Films that contain copper: calculated work function and density of states near the Fermi level

The table below contains 7 films that contain copper, together with their work function and density of states near the Fermi level as calculated in the unnamed code with r2SCAN+SOC.

| crystal | crystal structure | film | work function (eV) | DOS within 0.2 eV of the Fermi level (states/eV per atom) |
|---|---|---|---|---|
| Cu2SnTe3(010) | Imm2 | 12.9 Å | 4.5 | 0.072 |
| YCu2Si2(100) | I4/mmm | 3.9 Å | 4.0 | 0.334 |
| Cu2Ag(0001) | – | 7 Å, Cu at the surface | 4.5 | 0.335 |
| Cu3Sn(001) | Pmmn | 14.3 Å | 4.6 | 0.347 |
| ZnGaCuIr(100) | I-4m2 | 7.6 Å | 4.5 | 0.372 |
| Cu2AgSn(100) | – | 7 Å, Cu at the surface | 4.5 | 0.406 |
| TaAlCu2(110) | P4/mmm | 10.1 Å | 4.4 | 0.556 |

The density of states near the Fermi level is highest for TaAlCu2(110), at 0.556 states/eV per atom, and lowest for Cu2SnTe3(010), at 0.072 states/eV per atom. Knowing the work function of a crystal in this table gives no clear indication of its density of states near the Fermi level. Among the crystals listed, 3 contain tin. Their mean density of states near the Fermi level is 0.275 states/eV per atom, compared with 0.399 states/eV per atom for the rest.